Calculations with PBEsol, carried out in GPAW 26.7.0, provided the density and volume per atom of the 7 crystals of two elements given in the table.

\begin{tabular}{lrr}
\hline
crystal & density (g/cm³) & volume per atom (Å³) \\
\hline
CaSi2 (CdI2 type) & 2.5 & 20.9 \\
GeS (rock salt) & 4.6 & 18.9 \\
Al4W (Cm) & 6.1 & 15.9 \\
ScNi2 (cubic Laves) & 6.8 & 13.2 \\
Zn5Ga (P-6m2) & 7.5 & 14.7 \\
FeCo (P2/c) & 8.7 & 11.0 \\
Cu3Pd (P4/mmm) & 10.0 & 12.3 \\
\hline
\end{tabular}

With 20.9 Å³, CaSi2 has the largest volume per atom of all crystals in the table, whereas the volume per atom of FeCo is smallest, at 11.0 Å³. Where the volume per atom is larger, the density is mostly lower.

An exception to this trend is Zn5Ga: its volume per atom is larger than that of ScNi2 (14.7 Å³ vs 13.2 Å³), yet its density is higher (7.5 g/cm³ vs 6.8 g/cm³). Since density is the mean atomic mass divided by the volume per atom, the greater density of Zn5Ga relative to ScNi2 results from its heavier atoms (66 u against 54 u), despite its larger volume per atom.